The table lists the mean nearest-neighbour distance and maximum zone-centre phonon frequency without LO shift of 15 crystals of two elements, calculated with PET-OMAD-S in UPET.

```
crystal	structure	mean nearest-neighbour distance (Å)	max. phonon at Γ, no LO shift (cm⁻¹)
CdAg2	I4/mmm	2.833	137.55
WSe3	P4/nmm	2.339	328.74
Hg2Ge	antifluorite	2.846	65.04
CO2	R32	1.385	1234.25
TiS	NiAs type	2.448	354.78
SrIr2	cubic Laves	2.856	192.08
SrS	rock salt	2.985	182.55
ZnPt	NiAs type	2.542	197.12
CuSe	P4_2/mmc	2.380	244.07
ScPt	CsCl type	2.822	164.94
SnTe2	Fd-3m	2.970	141.92
MgPd	CsCl type	2.723	245.92
Al5Cd	P2/m	2.843	280.61
Hf6C5	C2/m	2.226	661.88
SnTe	R3m	3.140	30.55
```

Of the crystals in the table, SnTe has the largest mean nearest-neighbour distance, 3.140 Å, and CO2 the smallest mean nearest-neighbour distance, 1.385 Å. A higher maximum zone-centre phonon frequency without LO shift is, for the most part, accompanied by a smaller mean nearest-neighbour distance. The tendency does not hold for SrIr2 and CdAg2. Although SrIr2 has a higher maximum zone-centre phonon frequency without LO shift (192.08 cm⁻¹, compared with 137.55 cm⁻¹), its mean nearest-neighbour distance is larger: 2.856 Å against 2.833 Å.